# Comparing density of states near the Fermi level, work function and surface energy among films with (010) faces that contain silicon

The table below lists the density of states near the Fermi level, work function and surface energy of 11 films with (010) faces that contain silicon. All values were calculated with PBEsol in Quantum ESPRESSO.

```json
[
  {"crystal": "ZrSi(010)", "crystal structure": "Cmcm", "film": "14.8 Å", "DOS within 0.2 eV of the Fermi level (states/eV per atom)": 0.71, "work function (eV)": 3.26, "surface energy (J/m²)": 2.249},
  {"crystal": "ZrPtSi2(010)", "crystal structure": "Pmn2_1", "film": "11.5 Å", "DOS within 0.2 eV of the Fermi level (states/eV per atom)": 0.47, "work function (eV)": 3.67, "surface energy (J/m²)": 2.049},
  {"crystal": "Ti2SiGe(010)", "crystal structure": "Cmmm", "film": "4.3 Å", "DOS within 0.2 eV of the Fermi level (states/eV per atom)": 0.52, "work function (eV)": 3.71, "surface energy (J/m²)": 1.130},
  {"crystal": "ScVSi2(010)", "crystal structure": "Pmc2_1", "film": "5.0 Å", "DOS within 0.2 eV of the Fermi level (states/eV per atom)": 1.31, "work function (eV)": 3.78, "surface energy (J/m²)": 1.999},
  {"crystal": "ZrTiSi2(010)", "crystal structure": "P2_1/m", "film": "5.5 Å", "DOS within 0.2 eV of the Fermi level (states/eV per atom)": 0.55, "work function (eV)": 3.94, "surface energy (J/m²)": 2.062},
  {"crystal": "TaWSi3Ge(010)", "crystal structure": "Amm2", "film": "6.9 Å", "DOS within 0.2 eV of the Fermi level (states/eV per atom)": 0.68, "work function (eV)": 4.33, "surface energy (J/m²)": 2.362},
  {"crystal": "WMo3Si8(010)", "crystal structure": "Immm", "film": "11.7 Å", "DOS within 0.2 eV of the Fermi level (states/eV per atom)": 0.37, "work function (eV)": 4.48, "surface energy (J/m²)": 2.676},
  {"crystal": "TiSi2(010)", "crystal structure": "Fddd", "film": "8.2 Å", "DOS within 0.2 eV of the Fermi level (states/eV per atom)": 0.53, "work function (eV)": 4.57, "surface energy (J/m²)": 2.164},
  {"crystal": "TiCoSi4(010)", "crystal structure": "Amm2", "film": "6.9 Å", "DOS within 0.2 eV of the Fermi level (states/eV per atom)": 0.42, "work function (eV)": 4.59, "surface energy (J/m²)": 1.457},
  {"crystal": "TiTaSi4(010)", "crystal structure": "Amm2", "film": "7.1 Å", "DOS within 0.2 eV of the Fermi level (states/eV per atom)": 0.47, "work function (eV)": 4.71, "surface energy (J/m²)": 2.016},
  {"crystal": "PtIrSi2(010)", "crystal structure": "P2_1/m", "film": "7.1 Å", "DOS within 0.2 eV of the Fermi level (states/eV per atom)": 0.45, "work function (eV)": 4.95, "surface energy (J/m²)": 2.178}
]
```

If we compare work function and surface energy, no consistent pattern emerges in this set. Averaged over the 5 crystals that contain titanium, the surface energy comes to 1.766 J/m², compared with 2.252 J/m² for the others.